**Calculated surface energy and density of states near the Fermi level for a set of films that contain rhodium**

For each of 9 films that contain rhodium, we calculated the surface energy and density of states near the Fermi level with PBE, using VASP.

| crystal | crystal structure | film | surface energy (J/m²) | DOS within 0.2 eV of the Fermi level (states/eV per atom) |
|---|---|---|---|---|
| RhRu2(10-11) | CdI2 type | 11.0 Å | 2.84 | 1.33 |
| Rh2Ir(11-20) | CdI2 type | 4.1 Å | 2.53 | 2.07 |
| RhIr(110) | Pmmm | 8.9 Å | 2.18 | 1.39 |
| HfRh3(111) | Cu3Au type | 9.1 Å | 2.08 | 1.04 |
| FeRh2Sb(100) | I4/mmm | 6.1 Å | 1.46 | 0.92 |
| ZnRhIrGe(110) | F-43m | 4.3 Å | 1.29 | 0.68 |
| RhPb2(101) | I4/mcm | 6.7 Å | 0.54 | 0.60 |
| BaAgRhAs2(100) | I-4m2 | 4.4 Å | 0.47 | 0.49 |
| AuRhPb4(100) | I422 | 7.1 Å | 0.35 | 0.55 |

Where the density of states near the Fermi level is higher, the surface energy is usually higher too. Compare Rh2Ir(11-20) and RhRu2(10-11). The density of states near the Fermi level of Rh2Ir(11-20) (2.07 states/eV per atom) is higher than that of RhRu2(10-11) (1.33 states/eV per atom), but the surface energy of Rh2Ir(11-20) (2.53 J/m²) is lower than that of RhRu2(10-11) (2.84 J/m²).